For 9 crystals that contain oxygen, the table gives the density, mean nearest-neighbour distance and band gap that BEEF-vdW calculations in VASP yield.

```
crystal         structure  density (g/cm³)  mean nearest-neighbour distance (Å)  band gap (eV)
CO2                  Pbcn            1.492                                 1.17           6.39
CO2                  Pnma            1.514                                 1.17           6.47
Ca2NbO4            I4/mmm            4.039                                 2.08           0.00
TaV3O10                P1            5.167                                 1.75           1.75
Ta2O5                Pbam            6.002                                 1.87           3.08
KTaO3                Cmmm            6.402                                 2.16           2.24
SnO2               rutile            6.565                                 2.10           0.64
LuGaO3   cubic perovskite            8.634                                 2.07           3.15
NbPb2O4            I4/mmm            8.657                                 2.17           0.00
```

A similar mean nearest-neighbour distance, 2.08 Å for Ca2NbO4 and 2.07 Å for LuGaO3, does not bring a similar band gap. The values are 0.00 eV and 3.15 eV. The mean nearest-neighbour distance and the band gap tend to move in opposite directions: a larger mean nearest-neighbour distance usually comes with a smaller band gap. KTaO3 runs against this tendency: its mean nearest-neighbour distance is larger than that of Ca2NbO4 (2.16 Å against 2.08 Å), yet its band gap is larger (2.24 eV against 0.00 eV).